Values of band gap and mean nearest-neighbour distance for sheets that contain sulfur

This table lists the band gap and mean nearest-neighbour distance of 7 sheets that contain sulfur, calculated with PBEsol+D3(BJ) in GPAW.

| crystal | form | band gap (eV) | mean nearest-neighbour distance (Å) |
|---|---|---|---|
| GaS | 4 layers | 1.6 | 2.336 |
| Al2SeS | single layer | 2.0 | 2.372 |
| Ga2SeS | single layer | 2.3 | 2.396 |
| In2SeS | turned 180°, S over In | 1.3 | 2.561 |
| Sn3Se2S4 | single layer | 1.2 | 2.584 |
| Sn3TeSeS4 | single layer | 0.9 | 2.604 |
| Sn3Te2S4 | single layer | 0.7 | 2.624 |

The band gap and the mean nearest-neighbour distance mostly move in opposite directions, so a larger band gap usually means a smaller mean nearest-neighbour distance. Compare Ga2SeS with GaS. Although the band gap of Ga2SeS is larger (2.3 eV against 1.6 eV), its mean nearest-neighbour distance is larger, at 2.396 Å against 2.336 Å. Among these, Sn3Te2S4 has the largest mean nearest-neighbour distance (2.624 Å) and GaS has the smallest mean nearest-neighbour distance (2.336 Å).